## Maximum shift of a host atom, maximum gap near the Fermi level, defect formation energy and outward shift of the neighbours for a set of point defects in crystals that contain sulfur

The maximum shift of a host atom, maximum gap near the Fermi level, defect formation energy and outward shift of the neighbours were calculated for 10 point defects in crystals that contain sulfur. The method is PBEsol. The program is VASP.

\begin{tabular}{lrrrrrr}
\hline
crystal & crystal structure & defect & max. shift of a host atom (Å) & max. gap near the Fermi level (eV) & defect formation energy (eV) & mean outward shift of neighbours (Å) \\
\hline
SnSeS & Imma & Se-on-S antisite, cell of 24 atoms & 0.03 & 0.231 & 0.15 & 0.0 \\
PtS & P4\_2/mmc & S-on-Pt antisite, −1\% biaxial strain in the (001) plane, cell of 32 atoms & 0.05 & 0.548 & 2.26 & 0.0 \\
InTlS2 & R-3m & Tl vacancy, cell of 27 atoms & 0.09 & 0.661 & 0.98 & 0.0 \\
CdHgSeS & R3m & S vacancy, cell of 27 atoms & 0.66 & 0.782 & 2.12 & -0.3 \\
Zn3HgSeS3 & P3m1 & S-on-Se antisite, cell of 32 atoms & 0.10 & 0.787 & -0.29 & -0.1 \\
Zn2Cd2SeS3 & P3m1 & S vacancy (site 2 of 3), cell of 31 atoms & 0.49 & 0.909 & 2.51 & -0.3 \\
Zn2CdSeS2 & Imm2 & Cd-on-Zn antisite (next to 4 S), cell of 30 atoms & 0.18 & 1.162 & 0.38 & 0.2 \\
MgCdSeS & Pmm2 & S-on-Se antisite (site 1 of 3), cell of 24 atoms & 0.09 & 1.553 & -0.38 & -0.1 \\
MgZn3S4 & P3m1 & S vacancy (site 1 of 4), +1\% biaxial strain in the (0001) plane, cell of 31 atoms & 0.67 & 1.620 & 3.78 & -0.2 \\
Zn3P2S8 & P-4n2 & Zn vacancy (site 1 of 2), cell of 25 atoms & 0.79 & 1.866 & 2.64 & 0.2 \\
\hline
\end{tabular}

The largest value of the maximum gap near the Fermi level is 1.866 eV, for the Zn vacancy in Zn3P2S8. The smallest is 0.231 eV, for the Se-on-S antisite in SnSeS. The maximum shift of a host atom and the maximum gap near the Fermi level tend to rise together. A larger maximum shift of a host atom mostly goes with a larger maximum gap near the Fermi level. Compare the S vacancy in CdHgSeS and the S-on-Se antisite in MgCdSeS. The S vacancy in CdHgSeS has a larger maximum shift of a host atom, 0.66 Å against 0.09 Å. Yet its maximum gap near the Fermi level is smaller, 0.782 eV against 1.553 eV. The defects are neutral. Their energies are for atoms exchanged with the pure elements.